**Calculated Young's modulus, elastic constant C11 and elastic constant C12 of crystals that contain rubidium**

Each of the 15 crystals that contain rubidium in the table has its Young's modulus, elastic constant C11 and elastic constant C12 from a calculation with PBE, run in the unnamed code.

| crystal | structure | Young's modulus (GPa) | C11 (GPa) | C12 (GPa) |
|---|---|---|---|---|
| RbF | rock salt | 33.53 | 49 | 12.6 |
| Cs2RbI3 | I4/mmm | 10.86 | 14 | 8.8 |
| RbGaF4 | I-4m2 | 16.52 | 29 | 14.2 |
| CsRbBr2 | P4/mmm | 16.64 | 29 | 4.6 |
| RbCl | rock salt | 19.49 | 32 | 5.4 |
| RbKSn2O3 | R-3m | 44.99 | 72 | 20.0 |
| Rb2WCl6 | Fm-3m | 13.19 | 16 | 7.8 |
| Cs2RbF3 | I4/mmm | 26.59 | 35 | 17.5 |
| RbKBr2 | P4/mmm | 17.10 | 36 | 4.1 |
| Cs2Rb2BrCl3 | P4mm | 17.54 | 24 | 14.8 |
| Cs4RbCa2As3 | I4/mmm | 25.18 | 32 | 14.0 |
| RbLuSO | R3m | 84.71 | 119 | 40.0 |
| Cs2RbGe3I9 | P-3m1 | 26.11 | 31 | 10.2 |
| RbNiCl3 | P6_3/mmc | 12.17 | 27 | 9.6 |
| Rb2TaCl6 | Fm-3m | 13.02 | 15 | 7.5 |

The elastic constant C11 and the Young's modulus tend to rise together: a higher elastic constant C11 usually comes with a higher Young's modulus. The tendency does not hold for RbKBr2 and Cs2RbGe3I9. The elastic constant C11 of RbKBr2 is higher (36 GPa against 31 GPa), but its Young's modulus is lower (17.10 GPa against 26.11 GPa). RbLuSO has the highest Young's modulus in the table, 84.71 GPa, and Cs2RbI3 has the lowest, at 10.86 GPa.